We report calculated change in volume per atom, substitution energy and density of states near the Fermi level for 9 sodium-doped crystals. Calculations used PBEsol in VASP 6.6.1.

| crystal | crystal structure | defect | change in volume (%) | substitution energy (eV) | DOS within 0.4 eV of the Fermi level (states/eV per atom) |
|---|---|---|---|---|---|
| Zr2V3Fe | R-3m | Na-doped, cell of 24 atoms | 0.02 | 3.8 | 1.11 |
| EuB6 | Pm-3m | Na-doped, cell of 28 atoms | 0.38 | 2.9 | 0.78 |
| NbW2 | cubic Laves | Na-doped, cell of 24 atoms | 0.41 | 2.7 | 0.73 |
| HfTiN | Cmmm | Na-doped, cell of 24 atoms | 0.46 | 3.4 | 0.52 |
| HfTiN2 | P4/mmm | Na-doped, cell of 32 atoms | -0.26 | 3.2 | 0.38 |
| CaCu5 | P6/mmm | Na-doped, cell of 36 atoms | -0.56 | 1.3 | 0.37 |
| TaWMoN3 | P3m1 | Na-doped, cell of 24 atoms | -0.23 | 1.4 | 0.32 |
| SrAl4 | I4/mmm | Na-doped, cell of 25 atoms | -0.75 | 1.5 | 0.29 |
| ZnCu | R-3m | Na-doped, +1.5% biaxial strain in the (111) plane, cell of 32 atoms | 0.91 | 1.4 | 0.25 |

The data show a general trend of density of states near the Fermi level rising with substitution energy. Compared with Na-doped EuB6, Na-doped HfTiN has a higher substitution energy (3.4 eV against 2.9 eV), while its density of states near the Fermi level is lower (0.52 states/eV per atom against 0.78 states/eV per atom). Na-doped Zr2V3Fe has the highest substitution energy in the table (3.8 eV), and Na-doped CaCu5 has the lowest substitution energy (1.3 eV). Defects are treated in the neutral charge state. Formation energies are given relative to the pure elements as reservoirs.